For 13 crystals of space group R3m that contain nitrogen we list here the Fermi velocity, lattice parameter c and c-axis Drude plasma energy, which were obtained from calculations with r2SCAN, carried out in the unnamed plane-wave code.

| crystal | mean Fermi velocity (×10⁵ m/s) | c (Å) | c-axis Drude plasma energy (eV) |
|---|---|---|---|
| Ti2InN | 2.87 | 21.1773 | 2.523 |
| Zr2CN | 4.76 | 17.3202 | 4.166 |
| Hf2CN | 5.54 | 17.0650 | 4.463 |
| ZrHfCN | 8.81 | 16.0210 | 6.399 |
| Ti2CN | 4.28 | 16.0145 | 4.338 |
| ZrTaCN | 7.60 | 15.8029 | 5.296 |
| HfTaCN | 7.83 | 15.6746 | 5.334 |
| ZrTiCN | 6.77 | 15.4761 | 6.190 |
| HfTiCN | 6.74 | 15.3629 | 6.111 |
| TiNbCN | 6.46 | 15.2237 | 4.977 |
| TiTaCN | 6.75 | 15.1796 | 5.126 |
| NbVCN | 4.66 | 14.8758 | 3.748 |
| VWCN | 4.69 | 14.8008 | 2.605 |

Among these crystals the c-axis Drude plasma energy is highest for ZrHfCN, at 6.399 eV, and lowest for Ti2InN, at 2.523 eV. A tendency can be seen between the two properties, in that a higher Fermi velocity usually comes with a higher c-axis Drude plasma energy. The tendency does not hold everywhere. Compared with HfTiCN, ZrTaCN has the higher Fermi velocity (7.60 ×10⁵ m/s against 6.74 ×10⁵ m/s) but a c-axis Drude plasma energy that is lower, 5.296 eV against 6.111 eV. In the series TiTaCN 5.126 eV, ZrTaCN 5.296 eV, HfTaCN 5.334 eV, where only one element changes as one moves down a group of the periodic table, the c-axis Drude plasma energy rises at each step.